A table of formation energy and volume per atom for crystals that contain germanium

The table lists the formation energy and volume per atom of 9 crystals that contain germanium, calculated with MACE-MPA-0 in MACE. Unlike the other columns, the mean atomic mass comes from the formula, not from the calculations.

| crystal | structure | formation energy (eV/atom) | volume per atom (Å³) | mean atomic mass (u) |
|---|---|---|---|---|
| SrInGe | Pnma | -0.455 | 27.82 | 92 |
| GeSnC | P3m1 | 0.598 | 18.42 | 68 |
| Ge3C | R3m | 0.458 | 16.92 | 57 |
| TiMoGe4 | P2/c | -0.281 | 15.77 | 72 |
| HfGeSn2N4 | Cm | -0.320 | 15.65 | 68 |
| Ni2PdRuSi2Ge2 | Pm | -0.447 | 13.90 | 66 |
| ZrTiGe2O6 | Pmm2 | -2.334 | 13.82 | 38 |
| TaAlGe2O6 | P4/mmm | -2.115 | 11.95 | 45 |
| ZnGa2GeO6 | P4/mmm | -0.914 | 11.13 | 37 |

The volume per atom ranges from 11.13 Å³ for ZnGa2GeO6 to 27.82 Å³ for SrInGe. Ordered by volume per atom, the crystals fall roughly into the same order of mean atomic mass. One departure from this trend concerns Ge3C and HfGeSn2N4. Although the volume per atom of Ge3C is larger (16.92 Å³ versus 15.65 Å³), its mean atomic mass is lower (57 u versus 68 u). Averaged over the 3 crystals that contain oxygen, the volume per atom is 12.30 Å³, against 18.08 Å³ for the rest.